**Results for crystals of space group P-6m2 that contain nitrogen: Poisson's ratio and lattice parameter a**

The following table holds Poisson's ratio and lattice parameter a of 7 crystals of space group P-6m2 that contain nitrogen, as computed with LDA in CP2K. The mean atomic mass follows from the formula of each crystal and is no output of the calculations.

```
crystal   mean atomic mass (u)  Poisson's ratio   a (Å)
B2PN                     16.65            0.276  2.8897
ZrMoN2                   53.80            0.308  2.9662
GaB3P2N2                 24.01            0.341  3.0531
B4PN3                    14.53            0.251  2.7008
AlB3P2N2                 18.67            0.287  3.0214
BN                       12.41            0.218  2.4901
GaN                      41.87            0.300  3.1894
```

GaB3P2N2 has the highest Poisson's ratio in the table, at 0.341, and BN the lowest, at 0.218. The mean atomic mass and the Poisson's ratio tend to rise together here: a higher mean atomic mass usually comes with a higher Poisson's ratio. Not every pair follows the pattern. For ZrMoN2 and GaB3P2N2, the mean atomic masses are 53.80 u and 24.01 u, so ZrMoN2 has the higher mean atomic mass, yet the Poisson's ratios are 0.308 and 0.341, and the Poisson's ratio of ZrMoN2 is the lower one.